Calculated minimum direct gap, density and volume per atom are given for 9 crystals of space group R-3m, using optB86b-vdW as implemented in VASP 6.6.1. The formula alone determines the mean atomic mass listed in the table.

```
crystal,mean atomic mass (u),minimum direct gap (eV),density (g/cm³),volume per atom (Å³)
GaAlN2,31.18,2.74,5.785,8.950
ZrGeO4,37.98,2.08,6.183,10.199
CdCN2,38.11,2.36,4.759,13.298
NaHF2,15.50,7.18,2.167,11.878
Bi3SbTe6,151.43,0.19,7.376,34.090
AlIn3N4,53.43,0.77,7.590,11.691
GaInN2,53.14,0.54,7.900,11.169
ScInN2,46.95,2.44,6.463,12.061
ZrSiO4,30.55,1.54,5.333,9.512
```

A larger minimum direct gap mostly goes with a lower mean atomic mass, though not in every case. This does not hold for ScInN2 and ZrSiO4: ScInN2 has the larger minimum direct gap (2.44 eV against 1.54 eV), but its mean atomic mass is higher (46.95 u against 30.55 u).